## Calculated values: lattice parameter a and density of crystals of space group P3m1 that contain arsenic

All values below are calculated results, not measurements: lattice parameter a and density of 13 crystals of space group P3m1 that contain arsenic, obtained with RPBE using SIESTA 5.4.2.

| crystal | a (Å) | density (g/cm³) |
|---|---|---|
| Ga3SbAsP | 4.19 | 4.6 |
| Na3Li3As2 | 4.88 | 2.2 |
| Al3SbAsP | 4.15 | 3.4 |
| In3Sb2As | 4.66 | 5.1 |
| Al2GaAs2P | 4.05 | 3.6 |
| In3SbAsP | 4.49 | 4.9 |
| Al2GaSbAs2 | 4.24 | 4.1 |
| In3As2P | 4.39 | 4.9 |
| ZrHfAsC | 3.45 | 8.9 |
| Ga3AlAs4 | 4.13 | 4.5 |
| Ga3SbAs2 | 4.26 | 4.9 |
| In2AsP | 4.34 | 4.8 |
| GaIn2As2P | 4.29 | 4.8 |

Of all entries, Na3Li3As2 has the largest lattice parameter a, at 4.88 Å. ZrHfAsC has the smallest, at 3.45 Å. In this set, density does not follow lattice parameter a in any clear way. The substitution series Al3SbAsP 4.15 Å, Ga3SbAsP 4.19 Å, In3SbAsP 4.49 Å shows lattice parameter a rising with every step down the group.